# Crystals of three elements: Debye temperature and elastic constant C44

For 10 crystals of three elements, Debye temperature and elastic constant C44 were calculated with r2SCAN+rVV10, using the unnamed plane-wave code. The results are tabulated below.

```json
[
  {"crystal": "AgAu3O2", "structure": "R-3m", "elastic Debye temperature (K)": 98.7, "C44 (GPa)": 3},
  {"crystal": "Cu3AgO2", "structure": "R-3m", "elastic Debye temperature (K)": 165.2, "C44 (GPa)": 4},
  {"crystal": "YNiSb", "structure": "half-Heusler", "elastic Debye temperature (K)": 357.3, "C44 (GPa)": 53},
  {"crystal": "ZrZnF6", "structure": "Fm-3m", "elastic Debye temperature (K)": 412.4, "C44 (GPa)": 17},
  {"crystal": "MgPbO3", "structure": "R3c", "elastic Debye temperature (K)": 447.9, "C44 (GPa)": 75},
  {"crystal": "AlRu2Mo", "structure": "Heusler", "elastic Debye temperature (K)": 449.0, "C44 (GPa)": 125},
  {"crystal": "ZrNiF6", "structure": "Fm-3m", "elastic Debye temperature (K)": 449.9, "C44 (GPa)": 19},
  {"crystal": "BaMg4Si3", "structure": "P4/mmm", "elastic Debye temperature (K)": 469.9, "C44 (GPa)": 52},
  {"crystal": "MgGeO3", "structure": "R-3", "elastic Debye temperature (K)": 729.3, "C44 (GPa)": 95},
  {"crystal": "GaBO3", "structure": "R-3c", "elastic Debye temperature (K)": 793.2, "C44 (GPa)": 97}
]
```

In most pairs of crystals, the one with the higher elastic constant C44 also has the higher Debye temperature. The tendency does not hold for YNiSb and ZrNiF6. Despite a higher elastic constant C44 (53 GPa against 19 GPa), YNiSb has a lower Debye temperature, 357.3 K against 449.9 K. The highest Debye temperature in the table belongs to GaBO3 (793.2 K), the lowest to AgAu3O2 (98.7 K).